# Elastic constant C44, mean nearest-neighbour distance, density and transverse speed of sound of crystals that contain silicon

We list below the elastic constant C44, mean nearest-neighbour distance, density and transverse speed of sound of 7 crystals that contain silicon. None of these numbers is measured: all come from rigid-ion Morse calculations run in LAMMPS.

| crystal | structure | C44 (GPa) | mean nearest-neighbour distance (Å) | density (g/cm³) | transverse speed of sound (km/s) |
|---|---|---|---|---|---|
| TiSiO4 | I-4 | 52.79 | 1.6394 | 1.93 | 4.2 |
| SiO2 | P3_221 | 49.43 | 1.5932 | 2.62 | 3.9 |
| Mg3ZnSi2O8 | P-3m1 | 68.18 | 1.7485 | 3.58 | 3.6 |
| MgSiO3 | R3c | 77.33 | 1.8042 | 3.75 | 5.0 |
| BaSi3GeO9 | P-6c2 | 43.99 | 1.6980 | 3.89 | 3.9 |
| SiO2 | P4_2/mnm | 129.30 | 1.8118 | 3.98 | 6.0 |
| Ca2TiSiO6 | P4/mmm | 151.49 | 1.9929 | 3.99 | 5.3 |

As a rule of thumb, a higher transverse speed of sound goes with a higher elastic constant C44 in this table, with some exceptions. SiO2 (P3_221) and Mg3ZnSi2O8 go against this. Although SiO2 (P3_221) has the higher transverse speed of sound of the two (3.9 km/s and 3.6 km/s), its elastic constant C44 of 49.43 GPa is lower than the 68.18 GPa of Mg3ZnSi2O8. The transverse speed of sound ranges from 3.6 km/s for Mg3ZnSi2O8 up to 6.0 km/s for SiO2 (P4_2/mnm).